### Computed band gap and maximum atomic spin moment for crystals that contain fluorine

Calculations with HSEsol, carried out in VASP, provide the band gap and maximum atomic spin moment of the 7 crystals that contain fluorine listed below. All crystal structures had been relaxed with r2SCAN before the present calculations were made. The mean atomic mass is not a calculated result. It follows directly from the chemical formula.

| crystal | structure | band gap (eV) | max. spin moment of an atom (μB) | mean atomic mass (u) |
|---|---|---|---|---|
| BaMnSbF | P4/nmm | 1.6 | 4.327 | 83 |
| CaFeSbF | P4/nmm | 0.0 | 3.218 | 59 |
| VCuBr2F | P2/m | 2.0 | 2.676 | 59 |
| CrF2 | P2_1/c | 3.7 | 3.777 | 30 |
| SrMnSbF | P4/nmm | 1.6 | 4.269 | 71 |
| VCuCl2F | P2/m | 2.2 | 2.669 | 41 |
| VCuI2F | P2/m | 1.4 | 2.677 | 77 |

The data indicate that band gap and mean atomic mass tend to move in opposite directions. A larger band gap is mostly accompanied by a lower mean atomic mass. One exception is BaMnSbF, compared with CaFeSbF. Although the band gap of BaMnSbF is larger (1.6 eV against 0.0 eV), its mean atomic mass (83 u) is higher than that of CaFeSbF (59 u). Where only one element changes, moving down a group of the periodic table, the band gap falls at each step: VCuCl2F 2.2 eV, VCuBr2F 2.0 eV, VCuI2F 1.4 eV.